A table of net spin moment per atom and degree of spin polarisation near the Fermi level for crystals that contain copper

We begin with a table of 10 crystals that contain copper and their net spin moment per atom and degree of spin polarisation near the Fermi level. The values come from calculations with SCAN, carried out in VASP. The crystal structures were relaxed beforehand with PBEsol, a different method from the one used for these values. The mean atomic mass follows from the formula alone, so it is not among the calculated results.

```
crystal,net moment per atom (μB),mean atomic mass (u),degree of spin polarisation (%)
Mg2Cu3O5 (I-4m2),0.3,31.9,84
Mn3CuO4 (R-3m),1.8,36.5,100
NiCuSn2O6 (R3),0.3,45.6,100
BaYCrCuO5 (P4mm),0.3,46.9,67
Sr2CuWO6 (Fm-3m),0.1,51.9,100
FeCu (WC type),1.4,59.7,51
Co2Ni3Cu3 (P4mm),0.7,60.6,59
LaNi4Cu (P-6m2),0.2,72.9,53
AlFeCu3Pd3 (P-4m2),0.5,74.1,55
Al2CuPtRu2 (P-4m2),0.3,85.8,26
```

The mean degree of spin polarisation near the Fermi level is 90 % for the 5 crystals that contain oxygen, and 49 % for those that do not. If we compare the degree of spin polarisation near the Fermi level with the mean atomic mass, we see a general tendency for a higher degree of spin polarisation near the Fermi level to come with a lower mean atomic mass. We should not read too much into this tendency. For NiCuSn2O6 the degree of spin polarisation near the Fermi level is 100 % and for Mg2Cu3O5 it is 84 %, so NiCuSn2O6 has the higher degree of spin polarisation near the Fermi level. Its mean atomic mass, however, is higher, at 45.6 u against 31.9 u.